Table of maximum shift of a host atom, density of states near the Fermi level and outward shift of the neighbours: titanium vacancies

For 7 titanium vacancies, maximum shift of a host atom, density of states near the Fermi level and outward shift of the neighbours were calculated with PBEsol in GPAW, and the table gives the results.

\begin{tabular}{lrrrrr}
\hline
crystal & crystal structure & defect & max. shift of a host atom (Å) & DOS within 0.4 eV of the Fermi level (states/eV per atom) & mean outward shift of neighbours (Å) \\
\hline
TiC & rock salt & Ti vacancy, cell of 31 atoms & 0.0 & 0.24 & 0.050 \\
TiRu & CsCl type & Ti vacancy, cell of 31 atoms & 0.1 & 0.39 & 0.018 \\
TiAl3 & I4/mmm & Ti vacancy, cell of 35 atoms & 0.2 & 0.45 & -0.023 \\
TiWSi4 & F222 & Ti vacancy, cell of 35 atoms & 0.2 & 0.32 & -0.049 \\
TiCoNiSi6 & P3m1 & Ti vacancy, cell of 35 atoms & 0.1 & 0.31 & -0.058 \\
TiPd2MoSi4 & P4/mmm & Ti vacancy, cell of 31 atoms & 0.1 & 0.46 & -0.070 \\
Ti2GaAs3 & P-6m2 & Ti vacancy, cell of 23 atoms & 0.4 & 0.52 & -0.183 \\
\hline
\end{tabular}

Of all entries, the Ti vacancy in TiC has the largest outward shift of the neighbours (0.050 Å) and the Ti vacancy in Ti2GaAs3 the smallest (-0.183 Å). Crystals with a higher density of states near the Fermi level mostly have a smaller outward shift of the neighbours. An exception is the Ti vacancy in TiRu. Its density of states near the Fermi level, 0.39 states/eV per atom, is higher than that of the Ti vacancy in TiCoNiSi6, 0.31 states/eV per atom, but its outward shift of the neighbours, 0.018 Å, is larger than the -0.058 Å of the Ti vacancy in TiCoNiSi6.